Calculated layer spacing, mean nearest-neighbour distance and band gap of sheets that contain magnesium

Below are the calculated layer spacing, mean nearest-neighbour distance and band gap of 7 sheets that contain magnesium. All values come from rev-vdW-DF2 calculations in VASP.

```
crystal	form	layer spacing (Å)	mean nearest-neighbour distance (Å)	band gap (eV)
MgPbO2	4 layers	4.61	2.10	1.819
MgSnP2S6	2 layers	6.54	2.19	1.765
MgSiS3	parallel, S over S	9.56	2.38	0.000
MgPb3O4	2 layers	4.93	2.13	2.397
MgIn2Se4	2 layers	13.28	2.60	0.457
MgSnO2	3 layers	10.44	2.06	1.272
Mg3ICl5	2 layers	6.30	2.55	4.692
```

Of the crystals listed, Mg3ICl5 has the largest band gap (4.692 eV) and MgSiS3 the smallest (0.000 eV). In general, the layer spacing is smaller where the band gap is larger. Mg3ICl5 and MgPbO2 run against this tendency. The band gap is 4.692 eV for Mg3ICl5 and 1.819 eV for MgPbO2, but the layer spacing of Mg3ICl5, 6.30 Å, is larger than that of MgPbO2, 4.61 Å.